Using the unnamed code with PBEsol, work function, density of states near the Fermi level and surface energy were computed for 14 films with (110) faces that contain silicon, and these values make up the table below.

```
crystal          crystal structure    film  work function (eV)  DOS within 0.2 eV of the Fermi level (states/eV per atom)  surface energy (J/m²)
PtIrSiGe(110)               Pmc2_1   9.3 Å               4.706                                                       0.45                    1.6
TiWSi2Ge2(110)                F222   8.2 Å               4.293                                                       0.58                    2.1
HfTiSi4(110)                  F222   8.4 Å               4.165                                                       0.59                    2.4
MoSiGe(110)                   I4mm   4.6 Å               4.311                                                       0.74                    2.1
TiSiGe(110)                   F222   8.4 Å               4.058                                                       0.58                    2.1
PdPtSiGe(110)               Pmc2_1   9.3 Å               4.829                                                       0.35                    1.2
HfTiSi2Ge2(110)               F222   8.6 Å               4.147                                                       0.62                    2.1
WMoSi4(110)                   Imma   5.9 Å               4.911                                                       0.45                    2.8
MnFePdSi(110)                F-43m   4.1 Å               4.606                                                       0.86                    1.8
TiSi2(110)                    Fddd   6.2 Å               4.721                                                       0.49                    2.4
RuSi(110)                CsCl type   8.2 Å               5.000                                                       0.44                    1.9
CoNiSi4(110)                  C2/m  10.8 Å               5.066                                                       0.42                    2.1
TiTaSi4(110)                  F222   6.2 Å               4.278                                                       0.66                    2.8
NiSi2(110)                fluorite   7.6 Å               4.676                                                       0.27                    1.3
```

Next, set work function against density of states near the Fermi level. On the whole, the crystals with a larger work function are those with a lower density of states near the Fermi level. Compare MnFePdSi(110) with TiSiGe(110). With 4.606 eV against 4.058 eV, MnFePdSi(110) has the larger work function, and still its density of states near the Fermi level is higher: 0.86 states/eV per atom against 0.58 states/eV per atom. Likewise, compare WMoSi4(110) with NiSi2(110). The work function of WMoSi4(110) is larger (4.911 eV versus 4.676 eV), and still its density of states near the Fermi level of 0.45 states/eV per atom is higher than that of NiSi2(110), which is 0.27 states/eV per atom. Of all entries, MnFePdSi(110) shows the highest density of states near the Fermi level (0.86 states/eV per atom), while NiSi2(110) shows the lowest (0.27 states/eV per atom).